# Formation energy and band gap of crystals of space group C2/m that contain oxygen

For 10 crystals of space group C2/m that contain oxygen, the table gives formation energy and band gap. The values come from PBEsol calculations run in ABINIT. Unlike the other columns, the mean atomic mass needs no calculation beyond the formula.

| crystal | formation energy (eV/atom) | mean atomic mass (u) | band gap (eV) |
|---|---|---|---|
| LuGaO3 | −2.66 | 59 | 3.151 |
| TaPO5 | −2.53 | 42 | 4.009 |
| ScInO3 | −2.55 | 42 | 2.876 |
| YGaO3 | −2.67 | 41 | 3.430 |
| Li3Co2AuO6 | −1.23 | 36 | 0.000 |
| Y2Si2O7 | −3.32 | 31 | 4.861 |
| LiNbO3 | −2.59 | 30 | 3.645 |
| Li3Co2CuO6 | −1.40 | 25 | 0.000 |
| Al2O3 | −3.08 | 20 | 4.553 |
| NaLi3Cr2O8 | −2.04 | 20 | 2.575 |

Crystals with a higher formation energy mostly have a smaller band gap. The trend does not hold for TaPO5 and LuGaO3. Although the formation energy of TaPO5 is higher (−2.53 eV/atom versus −2.66 eV/atom), its band gap is larger (4.009 eV versus 3.151 eV). As is usual for PBEsol, the calculated band gaps are likely smaller than measured ones. These results say nothing about whether every crystal here can be made. Some are known only on paper.